Below are 16 films with (11-20) faces with their surface energy, band gap and ionisation energy. All values were calculated with PBEsol using VASP.

```
crystal          crystal structure    film  surface energy (J/m²)  band gap (eV)  ionisation energy (eV)
Ca2BrN(11-20)                 R-3m   7.3 Å                  0.852           1.30                   3.108
La3YO6(11-20)                 P3m1   5.8 Å                  1.176           2.55                   3.813
Sn5Te4Se(11-20)               R-3m   8.8 Å                  0.327           0.42                   4.479
AlCuO2(11-20)             P6_3/mmc   7.1 Å                  1.500           1.53                   4.720
MgSiN2(11-20)                 P3m1   7.7 Å                  1.042           1.70                   4.786
Sn2PbS3(11-20)               P-3m1   4.1 Å                  0.205           1.40                   4.809
InTlS2(11-20)                 R-3m   5.8 Å                  0.477           0.86                   4.840
AlGaAsN(11-20)                P3m1   7.0 Å                  0.110           0.92                   4.908
Al2PN(11-20)                  P3m1   8.6 Å                  0.403           1.06                   5.033
GaAlAs2(11-20)                 R3m  16.1 Å                  0.767           0.85                   5.130
AlBPN(11-20)                  P3m1   7.9 Å                  1.433           1.69                   5.215
InAgSe2(11-20)                P3m1   8.6 Å                  0.178           0.82                   5.535
GaAlP2(11-20)                  R3m   7.7 Å                  0.925           1.21                   5.576
ScZnGaO4(11-20)                R3m   6.5 Å                  1.104           2.69                   6.211
ZnBeS2(11-20)                  R3m   5.4 Å                  0.583           2.25                   6.255
BeO(11-20)                wurtzite   6.7 Å                  1.592           5.86                   7.235
```

The surface energy ranges from 0.110 J/m² for AlGaAsN(11-20) up to 1.592 J/m² for BeO(11-20). Crystals with a higher surface energy tend to have a larger band gap as well. Not every pair fits. The surface energy of GaAlAs2(11-20) is higher than that of Sn2PbS3(11-20) (0.767 J/m² against 0.205 J/m²), and still the band gap of GaAlAs2(11-20) is smaller (0.85 eV against 1.40 eV). On average, the surface energy is 1.343 J/m² for the 4 crystals that contain oxygen and 0.609 J/m² for the rest.